Using VASP 6.6.1 with PBE, the maximum shift of a host atom and outward shift of the neighbours were calculated for 8 point defects in crystals that contain gallium. The table below shows what came out.

```
crystal,crystal structure,defect,max. shift of a host atom (Å),mean outward shift of neighbours (Å)
AlGa2In2As5,R3m,"Al-on-In antisite (site 2 of 2), cell of 30 atoms",0.2,-0.14
CaGa2P2,P6_3/mmc,"Ga-on-P antisite, cell of 30 atoms",0.1,0.05
GaIn3P4,P-43m,"Ga-on-P antisite, cell of 32 atoms",0.1,0.06
Ga5InN6,P3m1,"N vacancy (site 1 of 6), cell of 35 atoms",0.1,-0.01
Ga4AsP3,Amm2,"Ga-on-P antisite (site 1 of 2), cell of 32 atoms",0.1,0.07
AlGaO3,R32,"Al-on-Ga antisite, cell of 40 atoms",0.1,-0.06
Al4Ga4As3P5,Cm,"P-on-Al antisite (site 4 of 4), cell of 32 atoms",0.1,0.01
ScAlGa2N4,R3m,"Al-on-Ga antisite (site 1 of 2), +0.8% biaxial strain in the (0001) plane, cell of 32 atoms",0.0,-0.04
```

Among these crystals, the outward shift of the neighbours is largest for the Ga-on-P antisite in Ga4AsP3, where it reaches 0.07 Å. It is smallest for the Al-on-In antisite in AlGa2In2As5, at -0.14 Å. It is natural to ask whether the outward shift of the neighbours and the maximum shift of a host atom are linked. For the crystals in this table, there is no clear sign that they are. Taking the mean outward shift of the neighbours over the 4 crystals that contain phosphorus gives 0.05 Å. For the remaining crystals, the mean is -0.06 Å.